Using MACE-MPA-0 in MACE, we obtain the change in volume per atom and distance to the site's neighbours of 7 point defects in crystals that contain nitrogen. The table below lists the results.

| crystal | crystal structure | defect | change in volume (%) | mean distance to neighbours (Å) |
|---|---|---|---|---|
| Sc3In5N8 | Cmm2 | 20% Zn | -2.1 | 2.10 |
| SiGeSn4N8 | Pm | 12.5% Al | -2.3 | 1.88 |
| GaAlN2 | P3m1 | 12.5% Pb | 3.2 | 2.18 |
| Sc2AlGaN4 | I-4 | In-doped, cell of 32 atoms | 2.8 | 2.18 |
| B6P5N | Cm | 20% S | 0.0 | 1.98 |
| Sc5AlN6 | C2/m | C-doped, cell of 24 atoms | 1.4 | 2.27 |
| Hf2TiCN2 | P3m1 | P-doped, cell of 24 atoms | 3.0 | 2.37 |

The table shows a general tendency for the change in volume per atom to increase along with the distance to the site's neighbours, although not in every case. An exception is C-doped Sc5AlN6: its distance to the site's neighbours of 2.27 Å is larger than that of GaAlN2 with 12.5% Pb (2.18 Å), while its change in volume per atom of 1.4 % is smaller than that of GaAlN2 with 12.5% Pb (3.2 %).